**Table of minimum direct gap and mean nearest-neighbour distance for crystals that contain boron**

Below are the minimum direct gap and mean nearest-neighbour distance of 17 crystals that contain boron, all calculated with PBE in Quantum ESPRESSO 7.5.

| crystal | structure | minimum direct gap (eV) | mean nearest-neighbour distance (Å) |
|---|---|---|---|
| In4B3P7 | Cm | 0.2 | 2.18 |
| In2BP3 | I-4m2 | 0.3 | 2.33 |
| GaIn2BN4 | Cm | 0.4 | 1.81 |
| AlGaBSb3 | C222_1 | 0.5 | 2.44 |
| B2BiAs | P-4m2 | 0.8 | 2.19 |
| In3BP4 | P-43m | 0.8 | 2.26 |
| Ca2HgB2O6 | R-3m | 1.0 | 1.68 |
| LiBS2 | R3m | 1.1 | 1.97 |
| YScBN3 | P3m1 | 1.3 | 2.15 |
| B4SbAsP2 | R3m | 1.7 | 2.02 |
| BAs | wurtzite | 2.1 | 2.08 |
| BSbO4 | P6_422 | 2.2 | 1.54 |
| AlBN2 | P-4m2 | 3.1 | 1.70 |
| YBO3 | R-3c | 3.6 | 1.86 |
| SrCaLi8B4O12 | P2/m | 4.6 | 1.65 |
| BN | NiAs type | 5.1 | 1.76 |
| NaLiB2O4 | I-4 | 6.7 | 1.66 |

Looking at mean nearest-neighbour distance, AlGaBSb3 comes out highest at 2.44 Å and BSbO4 lowest at 1.54 Å. Broadly speaking, a crystal with a larger minimum direct gap has a smaller mean nearest-neighbour distance, but the pattern is not strict. Against this, YScBN3 has a larger minimum direct gap than GaIn2BN4 (1.3 eV against 0.4 eV), while its mean nearest-neighbour distance is larger: 2.15 Å against 1.81 Å.